# Outward shift of the neighbours, maximum shift of a host atom and defect formation energy for point defects in crystals that contain aluminium

I computed outward shift of the neighbours, maximum shift of a host atom and defect formation energy for 7 point defects in crystals that contain aluminium with PBEsol, using VASP 6.6.1. The results are in the table.

| crystal | crystal structure | defect | mean outward shift of neighbours (Å) | max. shift of a host atom (Å) | defect formation energy (eV) |
|---|---|---|---|---|---|
| AlGaCu2O4 | P-3m1 | O vacancy (next to 3 Al and 1 Cu), cell of 31 atoms | -0.100 | 0.4 | 5.730 |
| AlGa2In3P6 | Pm | In vacancy (site 3 of 3), cell of 23 atoms | -0.293 | 0.4 | 4.066 |
| AlInAs2 | P-4m2 | As vacancy, cell of 31 atoms | -0.202 | 0.6 | 3.093 |
| TiTaAlC | P-3m1 | C vacancy (next to 6 Ta), cell of 31 atoms | -0.003 | 0.0 | 2.739 |
| Y3Al2InN6 | P31m | N vacancy (next to 1 In and 3 Y), cell of 35 atoms | -0.074 | 0.1 | 2.004 |
| AlGaSbP | Pmm2 | P-on-Ga antisite, cell of 32 atoms | 0.007 | 0.2 | 1.647 |
| TiAl6W | C2/m | Ti-on-Al antisite (next to 8 Al, 1 Ti and 3 W), cell of 24 atoms | -0.012 | 0.0 | 0.798 |

The outward shift of the neighbours ranges from -0.293 Å for the In vacancy in AlGa2In3P6 to 0.007 Å for the P-on-Ga antisite in AlGaSbP. Where the outward shift of the neighbours is larger, the defect formation energy is mostly lower. Compare the O vacancy in AlGaCu2O4 and the In vacancy in AlGa2In3P6. The outward shift of the neighbours of the O vacancy in AlGaCu2O4 is larger (-0.100 Å against -0.293 Å), but its defect formation energy, 5.730 eV, is higher than that of the In vacancy in AlGa2In3P6, 4.066 eV. Crystals that contain indium (3 of them) show a mean outward shift of the neighbours of -0.190 Å. The others show -0.027 Å. The defects are neutral, and their energies are for atoms exchanged with the pure elements.